The table below lists the calculated band gap, ionisation energy and electron affinity of 8 films that contain oxygen, obtained with PBE+D3 in SIESTA 5.4.2. The structures used here come from a prior relaxation with PBEsol.

```
crystal          crystal structure    film  band gap (eV)  ionisation energy (eV)  electron affinity (eV)
Al2O3(001)                    C2/m  10.9 Å            2.8                   6.624                     3.8
ZnHgO2(11-20)                 P3m1   5.0 Å            1.6                   5.751                     4.2
SiO2(110)                   rutile  11.9 Å            3.8                   7.969                     4.2
AlInCdO4(11-20)                R3m   8.3 Å            1.2                   5.793                     4.6
AlGaO3(11-20)                  R3c   4.9 Å            2.0                   6.756                     4.7
ZnSnO3(0001)                   R-3  14.0 Å            2.0                   6.753                     4.8
CdO(100)                  P4_2/mnm  12.2 Å            0.3                   5.577                     5.2
SiGeO4(001)                P-42_1m  11.2 Å            0.8                   6.271                     5.4
```

Of all entries, SiO2(110) shows the largest band gap, 3.8 eV, and CdO(100) the smallest, 0.3 eV. Looking down the table, the crystals with a larger band gap mostly show a higher ionisation energy as well. Not every crystal follows this pattern. Compare ZnHgO2(11-20) and SiGeO4(001), whose band gap values are 1.6 eV and 0.8 eV, respectively. Although the band gap of ZnHgO2(11-20) is larger, its ionisation energy (5.751 eV) is lower than that of SiGeO4(001) (6.271 eV).